We start from 6 crystals of space group I4/mmm. For each of them the table gives the volume per atom, minimum optical phonon frequency and Fermi velocity, calculated at the optB88-vdW level with SIESTA.

| crystal | volume per atom (Å³) | min. optical phonon at Γ (cm⁻¹) | mean Fermi velocity (×10⁵ m/s) |
|---|---|---|---|
| CsO2 | 22.58 | 144 | 1.0 |
| TaAl3 | 16.12 | 152 | 3.4 |
| SrSi2 | 28.65 | 165 | 5.0 |
| NbSi2 | 15.20 | 237 | 6.6 |
| TaSi2 | 15.07 | 253 | 7.5 |
| VSi2 | 13.14 | 276 | 4.9 |

In most cases, the crystal with the larger volume per atom has the lower minimum optical phonon frequency. The tendency does not hold for SrSi2 and CsO2. The volume per atom of SrSi2 is larger, 28.65 Å³ against 22.58 Å³, but its minimum optical phonon frequency, 165 cm⁻¹, is higher than that of CsO2, 144 cm⁻¹. Consider VSi2 276 cm⁻¹, NbSi2 237 cm⁻¹, TaSi2 253 cm⁻¹. Only one element changes, down a group, and the minimum optical phonon frequency goes up at some steps and down at others. The minimum optical phonon frequency ranges from 144 cm⁻¹ for CsO2 to 276 cm⁻¹ for VSi2.